Calculated density, formation energy and lattice parameter a for crystals of space group Pmn2_1 that contain carbon

Using r2SCAN in the unnamed code, we calculated the density, formation energy and lattice parameter a of 7 crystals of space group Pmn2_1 that contain carbon, which the table below summarizes. The mean atomic mass follows from the formula alone and does not depend on the calculations.

| crystal | density (g/cm³) | mean atomic mass (u) | formation energy (eV/atom) | a (Å) |
|---|---|---|---|---|
| WMoC | 13.01 | 97.27 | -0.113 | 3.018 |
| NbWC | 12.18 | 96.25 | -0.376 | 3.047 |
| VWC | 11.78 | 82.26 | -0.387 | 2.941 |
| GePb2C | 8.39 | 124.76 | 0.887 | 4.065 |
| Ge7C | 5.44 | 65.05 | 0.338 | 3.821 |
| Si2SnC | 4.35 | 46.72 | 0.314 | 3.699 |
| SiCN2 | 3.17 | 17.03 | -0.068 | 2.633 |

A larger lattice parameter a is, in most cases, accompanied by a higher formation energy. The trend does not hold for NbWC and SiCN2. Although the lattice parameter a of NbWC is larger (3.047 Å compared with 2.633 Å), its formation energy is lower, at -0.376 eV/atom against -0.068 eV/atom. Of the crystals in the table, GePb2C has the largest lattice parameter a (4.065 Å) and SiCN2 the smallest lattice parameter a (2.633 Å).